For 11 crystals of space group P3m1 that contain chlorine, the density and minimum optical phonon frequency were calculated with PBEsol using VASP 6.6.1, and the results are collected in the table below.

```json
[
  {"crystal": "Ca2PCl", "density (g/cm³)": 2.20, "min. optical phonon at Γ (cm⁻¹)": 96},
  {"crystal": "Ca2AsCl", "density (g/cm³)": 2.72, "min. optical phonon at Γ (cm⁻¹)": 89},
  {"crystal": "Mg2SbCl", "density (g/cm³)": 3.17, "min. optical phonon at Γ (cm⁻¹)": 42},
  {"crystal": "Sr2SbCl", "density (g/cm³)": 3.58, "min. optical phonon at Γ (cm⁻¹)": 76},
  {"crystal": "LiCuBrCl", "density (g/cm³)": 3.70, "min. optical phonon at Γ (cm⁻¹)": 35},
  {"crystal": "BeCdNCl", "density (g/cm³)": 4.13, "min. optical phonon at Γ (cm⁻¹)": -106},
  {"crystal": "Cu2BrCl", "density (g/cm³)": 4.99, "min. optical phonon at Γ (cm⁻¹)": 29},
  {"crystal": "CuAgBrCl", "density (g/cm³)": 5.10, "min. optical phonon at Γ (cm⁻¹)": 27},
  {"crystal": "Ag2ICl", "density (g/cm³)": 5.34, "min. optical phonon at Γ (cm⁻¹)": 17},
  {"crystal": "Hg2PCl", "density (g/cm³)": 6.95, "min. optical phonon at Γ (cm⁻¹)": 15},
  {"crystal": "Au2BrCl", "density (g/cm³)": 8.64, "min. optical phonon at Γ (cm⁻¹)": -53}
]
```

The highest density in the table belongs to Au2BrCl (8.64 g/cm³). The lowest density belongs to Ca2PCl (2.20 g/cm³). The minimum optical phonon frequency and the density broadly move in opposite directions: entries whose minimum optical phonon frequency is higher mostly have a density that is lower. An exception is Ag2ICl compared with BeCdNCl: although the minimum optical phonon frequency of Ag2ICl is higher (17 cm⁻¹ against -106 cm⁻¹), its density is higher (5.34 g/cm³ against 4.13 g/cm³). In the phonon table, imaginary frequencies are listed as negative values. Any such entry indicates that the structure is unstable in this form.